We calculated the elastic constant C12, density and Debye temperature for 11 crystals of space group P4/mmm that contain nitrogen and collected the results in the table below. The method was PBEsol, and the program was VASP 6.6.1.

```
crystal    C12 (GPa)  density (g/cm³)  elastic Debye temperature (K)
YSc2AlN4       73.36            4.721                         804.86
Al2GaInN4      52.05            6.203                         751.35
Ca2MgSbN       17.10            3.936                         452.11
YScN2          93.77            5.232                         728.65
Ti4CN3        197.24            5.394                         965.52
Hf3VN4        260.11           12.349                         540.17
HfGeN2        157.56           10.044                         429.46
SrCa2SbN       33.00            4.206                         383.88
HfVN2         228.85           10.562                         608.93
Sc3AlN4        78.68            4.271                         934.46
Sc3InN4        88.93            5.486                         733.76
```

When we sorted the crystals by elastic constant C12, the density mostly rose along with it: where the elastic constant C12 was higher, the density was usually higher too. The trend did not hold for every pair. YScN2 had the higher elastic constant C12 (93.77 GPa against 52.05 GPa), yet its density (5.232 g/cm³) was lower than that of Al2GaInN4 (6.203 g/cm³). Among the crystals, 3 contain hafnium. Their mean elastic constant C12 was 215.51 GPa, while the others had a mean elastic constant C12 of 79.27 GPa. Of all the crystals, Hf3VN4 had the highest elastic constant C12 (260.11 GPa), while Ca2MgSbN had the lowest (17.10 GPa).